Below are calculated bulk modulus and Young's modulus for 15 crystals that contain sodium. The calculations used PBE and ran in VASP 6.6.1. Unlike the other values, the mean atomic mass is fixed by the formula alone.

```json
[
  {"crystal": "NaI", "structure": "zinc blende", "mean atomic mass (u)": 75, "bulk modulus (GPa)": 10.95, "Young's modulus (GPa)": 6},
  {"crystal": "CsNaCl2", "structure": "R-3m", "mean atomic mass (u)": 57, "bulk modulus (GPa)": 16.21, "Young's modulus (GPa)": 20},
  {"crystal": "Na3SbSe4", "structure": "I-43m", "mean atomic mass (u)": 63, "bulk modulus (GPa)": 19.52, "Young's modulus (GPa)": 16},
  {"crystal": "NaBSe2", "structure": "Amm2", "mean atomic mass (u)": 48, "bulk modulus (GPa)": 21.47, "Young's modulus (GPa)": 21},
  {"crystal": "K2NaAlAsP", "structure": "Ima2", "mean atomic mass (u)": 39, "bulk modulus (GPa)": 22.82, "Young's modulus (GPa)": 38},
  {"crystal": "NaAg3Cl4", "structure": "P-43m", "mean atomic mass (u)": 61, "bulk modulus (GPa)": 25.80, "Young's modulus (GPa)": 9},
  {"crystal": "Na2PdAs2", "structure": "Cmcm", "mean atomic mass (u)": 60, "bulk modulus (GPa)": 26.42, "Young's modulus (GPa)": 20},
  {"crystal": "Na4Au2SbAs", "structure": "Amm2", "mean atomic mass (u)": 85, "bulk modulus (GPa)": 27.39, "Young's modulus (GPa)": 35},
  {"crystal": "Na4ClF3", "structure": "Pm-3m", "mean atomic mass (u)": 23, "bulk modulus (GPa)": 35.09, "Young's modulus (GPa)": 55},
  {"crystal": "NaScPBr", "structure": "R3m", "mean atomic mass (u)": 45, "bulk modulus (GPa)": 35.39, "Young's modulus (GPa)": 49},
  {"crystal": "Na2BiSbO4", "structure": "C2", "mean atomic mass (u)": 55, "bulk modulus (GPa)": 36.43, "Young's modulus (GPa)": 53},
  {"crystal": "Na2PtC2", "structure": "P-3m1", "mean atomic mass (u)": 53, "bulk modulus (GPa)": 50.52, "Young's modulus (GPa)": 62},
  {"crystal": "NaLi2F3", "structure": "I4/mmm", "mean atomic mass (u)": 16, "bulk modulus (GPa)": 55.62, "Young's modulus (GPa)": 81},
  {"crystal": "NaMnO2", "structure": "C2/m", "mean atomic mass (u)": 27, "bulk modulus (GPa)": 83.10, "Young's modulus (GPa)": 136},
  {"crystal": "NaNiO2", "structure": "C2/m", "mean atomic mass (u)": 28, "bulk modulus (GPa)": 108.45, "Young's modulus (GPa)": 158}
]
```

The bulk modulus ranges from 10.95 GPa for NaI up to 108.45 GPa for NaNiO2. As a rule, the Young's modulus goes up with the bulk modulus. It is a tendency, not a law.

The tendency does not hold for NaAg3Cl4 and CsNaCl2. With 25.80 GPa against 16.21 GPa, NaAg3Cl4 has the higher bulk modulus, but with 9 GPa against 20 GPa, its Young's modulus is lower. On average, the bulk modulus is 75.99 GPa for the 3 crystals that contain oxygen, and 28.93 GPa for the others.